### Table of layer spacing, minimum direct gap and electron affinity for sheets that contain sulfur

The table below gives the layer spacing, minimum direct gap and electron affinity of 7 sheets that contain sulfur, all calculated with rev-vdW-DF2 in VASP.

| crystal | form | layer spacing (Å) | minimum direct gap (eV) | electron affinity (eV) |
|---|---|---|---|---|
| WS2 | parallel, S over S | 6.81 | 1.9 | 4.1 |
| GaS | turned 180°, S over Ga | 7.81 | 2.1 | 4.1 |
| HfSn2S6 | 2 layers | 5.91 | 1.3 | 5.9 |
| SnS2 | 2 layers | 5.88 | 1.6 | 5.5 |
| Hf4Se3S5 | 2 layers | 6.02 | 0.8 | 5.3 |
| CoSbS3 | 2 layers | 6.08 | 0.2 | 5.2 |
| ZrS2 | 2 layers | 5.82 | 1.6 | 5.5 |

In this table the largest layer spacing belongs to GaS (7.81 Å) and the smallest to ZrS2 (5.82 Å). As a rule, though not without exceptions, the crystals whose electron affinity is larger have the smaller layer spacing. One exception is HfSn2S6: its electron affinity of 5.9 eV is larger than the 5.5 eV of ZrS2, but its layer spacing, 5.91 Å, is larger than that of ZrS2, 5.82 Å.